**Calculated mean nearest-neighbour distance and density of crystals that contain antimony**

The table below lists the mean nearest-neighbour distance and density of 13 crystals that contain antimony, as calculated with PET-OMAD-S in UPET. The mean atomic mass is not a calculated result. It follows directly from the chemical formula.

| crystal | mean nearest-neighbour distance (Å) | density (g/cm³) | mean atomic mass (u) |
|---|---|---|---|
| GaPt2Sb (Pmn2_1) | 2.58 | 13.7 | 145.41 |
| IrSbS (Pmn2_1) | 2.45 | 10.1 | 115.35 |
| Ni3Sb (P6_3/mmc) | 2.55 | 9.9 | 74.46 |
| Cd2Sb2O7 (Fd-3m) | 2.05 | 7.0 | 52.76 |
| ZnSb2O6 (P4_2/mnm) | 2.01 | 6.5 | 44.99 |
| SbAs3 (Pm) | 2.59 | 6.2 | 86.63 |
| BaZnSbF (P4/nmm) | 2.69 | 6.1 | 85.87 |
| In2SbCl (R-3m) | 3.01 | 5.7 | 96.71 |
| Ga3InSbAs2P (Pm) | 2.46 | 5.3 | 78.32 |
| Al3GaSb4 (Pm) | 2.65 | 4.6 | 79.71 |
| Mg2Sb (antifluorite) | 2.98 | 3.5 | 56.79 |
| NaLi2Sb (Heusler) | 2.93 | 3.4 | 39.66 |
| Ca3SbAs (Pm-3m) | 2.94 | 3.3 | 63.38 |

Of the crystals in the table, In2SbCl has the largest mean nearest-neighbour distance, at 3.01 Å, and ZnSb2O6 has the smallest, at 2.01 Å. The mean nearest-neighbour distance tends to decrease as the density increases. Crystals whose density is higher mostly show a smaller mean nearest-neighbour distance. One exception is GaPt2Sb, compared with ZnSb2O6. Although the density of GaPt2Sb is higher (13.7 g/cm³ against 6.5 g/cm³), its mean nearest-neighbour distance (2.58 Å) is larger than that of ZnSb2O6 (2.01 Å).